The table below lists the ionisation energy and electron affinity of 10 films that contain silicon, all calculated with LDA in VASP. For the crystal structures, a relaxation with another method, r2SCAN, was done first.

\begin{tabular}{lrrrr}
\hline
crystal & crystal structure & film & ionisation energy (eV) & electron affinity (eV) \\
\hline
GeSiC2(100) & P-4m2 & 11.0 Å, H-capped & 4.818 & 3.00 \\
MgSiN2(11-20) & R-3m & 7.1 Å & 4.425 & 3.05 \\
ThSiO4(110) & I4\_1/amd & 7.6 Å & 7.274 & 3.28 \\
CaSiGe(11-20) & R3m & 9.7 Å & 3.431 & 3.40 \\
TiSiC2(11-20) & P3m1 & 9.7 Å & 4.502 & 3.61 \\
SiGe3(11-20) & R3m & 9.9 Å, H-capped & 4.524 & 3.69 \\
Mg2Si(311) & antifluorite & 22.9 Å & 3.896 & 3.84 \\
Si3Sn(110) & C2/m & 11.6 Å, H-capped & 4.915 & 3.84 \\
SiGe(110) & Imm2 & 10.3 Å, H-capped & 4.554 & 3.87 \\
HfSi4C5(100) & I-4 & 14.1 Å & 5.349 & 5.24 \\
\hline
\end{tabular}

In this table the electron affinity and the ionisation energy show no clear relation to each other. HfSi4C5(100) has the largest electron affinity in the table, at 5.24 eV. The smallest electron affinity belongs to GeSiC2(100), at 3.00 eV.